# Crystals of space group R-3 and their calculated band gaps

For 15 crystals of space group R-3, the band gaps given here were obtained from r2SCAN calculations carried out with GPAW 26.7.0. The calculations start from structures that had already been relaxed with PBEsol. The mean atomic mass needs no calculation of the crystal and is obtained from the formula alone.

```
crystal	mean atomic mass (u)	band gap (eV)
Li8ZrO6	16.18	5.6
CaMgC2O6	18.44	5.8
LiPF6	18.99	8.9
Al2O3	20.39	6.8
Na2MoSnO6	35.66	2.7
CsNbF6	42.48	6.2
MnSnO3	44.33	0.7
ZnSnO3	46.42	2.1
GaInO3	46.51	2.4
Li2NbOsS6	48.94	0.0
Sr2ScTaO6	49.71	4.0
MgTiBi2O6	58.61	2.9
Ge	72.63	0.0
Sb3Se8	90.64	0.0
Rh3Te8	120.87	0.0
```

The mean atomic mass and the band gap tend to move in opposite directions: where the mean atomic mass is higher, the band gap is mostly smaller. This is not without exceptions. Sr2ScTaO6, whose mean atomic mass of 49.71 u is higher than that of MnSnO3 (44.33 u), has a band gap of 4.0 eV, which is larger than the 0.7 eV of MnSnO3.

A further exception concerns Al2O3 and Li8ZrO6: Al2O3 has the higher mean atomic mass of the two, 20.39 u against 16.18 u, yet its band gap is larger than that of Li8ZrO6, with 6.8 eV compared with 5.6 eV. Similar mean atomic masses, 48.94 u for Li2NbOsS6 and 49.71 u for Sr2ScTaO6, go here with distinctly different band gaps, 0.0 eV and 4.0 eV.